# Calculated minimum direct gaps of crystals that contain selenium

Calculations with LDA in FLEUR MaX-R8.1 give the minimum direct gaps for the 16 crystals that contain selenium in the table below. We did not relax the structures with the same method: that step had already been done with PBE. The mean atomic mass is not a result of the calculations. It follows directly from the formula of each crystal.

| crystal | structure | mean atomic mass (u) | minimum direct gap (eV) |
|---|---|---|---|
| Pb5SeS4 | Immm | 124.3 | 0.333 |
| ZrSe2 | P4_2/nmc | 83.1 | 0.439 |
| Zn2Pb2TeSe3 | Fmm2 | 113.7 | 0.610 |
| Zn3Pb5SeS7 | P3m1 | 96.0 | 1.113 |
| ZnCdSeS | P3m1 | 72.2 | 0.469 |
| CdPbSeS | P6_3mc | 107.7 | 1.040 |
| MgZn3Se2S2 | P3m1 | 55.3 | 1.213 |
| Zn2SeS | P-4m2 | 60.4 | 1.228 |
| Cd4SeS3 | Cm | 78.1 | 0.592 |
| Pb8TeSeS6 | R-3m | 128.5 | 0.401 |
| Pb2SeS | Pmmm | 131.4 | 0.274 |
| AlAgSe2 | I-42d | 73.2 | 0.869 |
| Ca2SeS | P-6m2 | 47.8 | 2.513 |
| MgCdSeS | P3m1 | 61.9 | 0.933 |
| TlBiSeS | C2/m | 131.1 | 0.308 |
| SnPb2Te2Se | P-3m1 | 144.5 | 0.364 |

The minimum direct gap ranges from 0.274 eV for Pb2SeS up to 2.513 eV for Ca2SeS. In most of the table, the mean atomic mass falls as the minimum direct gap rises, so that a larger minimum direct gap tends to come with a lower mean atomic mass. CdPbSeS and ZnCdSeS go against the tendency. Although the minimum direct gap of CdPbSeS is larger (1.040 eV versus 0.469 eV), its mean atomic mass is higher than that of ZnCdSeS (107.7 u versus 72.2 u).